# Calculated mean nearest-neighbour distance and surface energy for films with (010) faces

Using MACE 0.3.16 with MACE-MPA-0+D3(BJ), mean nearest-neighbour distance and surface energy were calculated for 9 films with (010) faces. The table gives the results.

| crystal | crystal structure | film | mean nearest-neighbour distance (Å) | surface energy (J/m²) |
|---|---|---|---|---|
| InSe(010) | Pnnm | 5.5 Å | 2.82 | 0.501 |
| GaIn2Sb2As(010) | Cm | 4.5 Å | 2.58 | 0.540 |
| Ga3SbAs2(010) | Cc | 7.1 Å | 2.47 | 0.688 |
| BaPSe3(010) | P2_1/c | 4.1 Å | 2.43 | 0.526 |
| In2Ag3BiO6(010) | C2/m | 10.2 Å | 2.12 | 0.942 |
| Au2O3(010) | Fdd2 | 6.4 Å | 1.99 | 1.309 |
| SiGe2Sn3C6(010) | Cm | 10.2 Å | 1.97 | 1.528 |
| ZnCdO2(010) | Cm | 3.4 Å | 1.94 | 0.861 |
| TiSiO4(010) | Cmmm | 6.4 Å | 1.79 | 0.991 |

Of all entries, SiGe2Sn3C6(010) has the highest surface energy (1.528 J/m²) and InSe(010) the lowest (0.501 J/m²). The mean nearest-neighbour distance mostly runs against the surface energy here, with some exceptions. Au2O3(010) and ZnCdO2(010) go against this: Au2O3(010) has the higher surface energy (1.309 J/m² against 0.861 J/m²), yet its mean nearest-neighbour distance is larger, 1.99 Å against 1.94 Å. Likewise for SiGe2Sn3C6(010) against TiSiO4(010): the surface energy of SiGe2Sn3C6(010) is higher, 1.528 J/m² against 0.991 J/m², yet its mean nearest-neighbour distance is larger, 1.97 Å against 1.79 Å. Averaged over the 3 crystals that contain indium, the surface energy is 0.661 J/m², against 0.984 J/m² for the rest.